# Films with (11-20) faces: band gap, ionisation energy, surface energy and electron affinity

The table lists the band gap, ionisation energy, surface energy and electron affinity of 10 films with (11-20) faces. All values were calculated with LDA in GPAW.

```
crystal          crystal structure    film  band gap (eV)  ionisation energy (eV)  surface energy (J/m²)  electron affinity (eV)
K2BrCl(11-20)                 R-3m   6.6 Å            3.9                   5.726                   0.33                   1.869
BaCuP(11-20)              P6_3/mmc   8.2 Å            0.3                   3.092                   0.86                   2.836
ZnTe(11-20)               wurtzite   4.2 Å            2.7                   5.775                   0.35                   3.109
Zn4SeS3(11-20)                P3m1   3.8 Å            3.0                   6.375                   0.48                   3.398
Mg2SeS(11-20)                  R3m   6.1 Å            2.7                   6.154                   0.66                   3.460
Cd2TeS(11-20)                 P3m1   8.6 Å            1.5                   5.745                   0.30                   4.268
Ga2AsP(11-20)                  R3m   7.8 Å            1.0                   5.341                   0.86                   4.347
InAlSb2(11-20)                 R3m  11.1 Å            0.5                   4.913                   0.60                   4.377
CdHgTeSe(11-20)               P3m1   6.6 Å            1.3                   5.670                   0.29                   4.417
AlInO3(11-20)                  R3c  10.2 Å            1.9                   6.877                   1.62                   4.958
```

There is a trend. A higher ionisation energy tends to go with a larger band gap. The trend fails for AlInO3(11-20) and K2BrCl(11-20). Their ionisation energy values are 6.877 eV and 5.726 eV. Their band gap values are 1.9 eV and 3.9 eV. The band gap of AlInO3(11-20) is smaller, although its ionisation energy is higher. The ionisation energy of K2BrCl(11-20) is 5.726 eV, close to the 5.670 eV of CdHgTeSe(11-20). The band gap, however, is 3.9 eV for K2BrCl(11-20) and 1.3 eV for CdHgTeSe(11-20).